Listed below are the effective hole mass and band gap of 6 crystals of three elements, as calculated with LDA in CP2K. The geometries come from an earlier relaxation with r2SCAN. No calculation is needed for the mean atomic mass, which follows from the formula alone.

| crystal | hole mass (mₑ) | band gap (eV) | mean atomic mass (u) |
|---|---|---|---|
| In2BN3 (P6_3mc) | 0.20 | 0.5 | 47.1 |
| PbTiO3 (Amm2) | 0.45 | 1.9 | 60.6 |
| La2Ti2O7 (Cmc2_1) | 3.65 | 2.7 | 44.1 |
| Si7GeSn2 (Cm) | 0.16 | 0.3 | 50.7 |
| Si5Ge6Sn (Pm) | 0.13 | 0.3 | 57.9 |
| Si3Ge3N8 (Pm) | 1.14 | 3.6 | 29.6 |

As a tendency, effective hole mass and band gap rise together. Entries with a larger effective hole mass generally show a larger band gap. Not every pair follows this. La2Ti2O7 has a larger effective hole mass than Si3Ge3N8, 3.65 mₑ against 1.14 mₑ, yet its band gap is smaller: 2.7 eV against 3.6 eV. The band gaps here come from LDA, which usually gives smaller values than are measured.